The table lists 8 crystals that contain nickel with their density of states near the Fermi level, volume per atom and maximum zone-centre phonon frequency without LO shift, calculated with PBE in the unnamed code. Unlike the other columns, the mean atomic mass is fixed by the formula.

```
crystal,structure,DOS within 0.2 eV of the Fermi level (states/eV per atom),mean atomic mass (u),volume per atom (Å³),"max. phonon at Γ, no LO shift (cm⁻¹)"
Ni2Pd,P-3m1,1.7,74.60,12.61,257
Ni2CuSn,Amm2,0.6,74.91,13.45,240
GaNi,CsCl type,0.5,64.21,12.42,197
InNiCu2,F-43m,0.4,75.15,13.91,202
Ni3S2,R32,0.4,48.04,13.49,342
NiCu3Au2Sn2,Pm,0.4,110.09,16.02,185
In3Ni2,P-3m1,0.3,92.37,18.27,196
Ni2RuSi6,Immm,0.2,43.00,13.94,377
```

The density of states near the Fermi level and the volume per atom tend to move in opposite directions. An exception is Ni2Pd: its density of states near the Fermi level is higher than that of GaNi (1.7 states/eV per atom against 0.5 states/eV per atom), yet its volume per atom is larger (12.61 Å³ against 12.42 Å³). The largest volume per atom in the table is found for In3Ni2 (18.27 Å³), the smallest for GaNi (12.42 Å³).